We calculated the elastic constant C12 and volume per atom of 18 crystals that contain zinc with SevenNet-l3i5 in SevenNet. The table gives the values.

```
crystal	structure	C12 (GPa)	volume per atom (Å³)
Mn3Zn2Au	P-3m1	90	14.7
Sc2ZnAl	P4/mmm	61	18.9
ZnCuS2	P3m1	65	19.0
NbZn3	Cu3Au type	111	15.4
Na2VZnO4	P-6m2	102	13.4
Ca3ZnO4	Pm-3m	71	13.2
ZnAlRe2	P4/mmm	282	14.7
ZnCuTe2	P3m1	43	27.4
ZnSnTeSe	P3m1	22	32.2
ZnAg2Ge	Heusler	84	17.8
CaZn3O4	P3m1	87	13.7
ZnCu2O3	P-3m1	167	9.7
Zn5Hg2TeS6	R3m	44	23.4
MgZnSe2	R3m	35	25.4
ZnCu2GeSe4	I-4	50	22.5
ZnTe	zinc blende	38	29.6
Mg3Zn4O7	R3m	96	12.3
Zn3Cu2O5	R3m	121	12.1
```

The largest volume per atom in the table was found for ZnSnTeSe (32.2 Å³), the smallest volume per atom for ZnCu2O3 (9.7 Å³). Crystals with a higher elastic constant C12 mostly had a smaller volume per atom.

The tendency did not hold for NbZn3 and Ca3ZnO4. Although the elastic constant C12 of NbZn3 was higher (111 GPa, compared with 71 GPa), its volume per atom came out larger (15.4 Å³, compared with 13.2 Å³). Among the crystals in the table, 4 contain tellurium. Their mean volume per atom came to 28.1 Å³, while the remaining crystals averaged 15.9 Å³.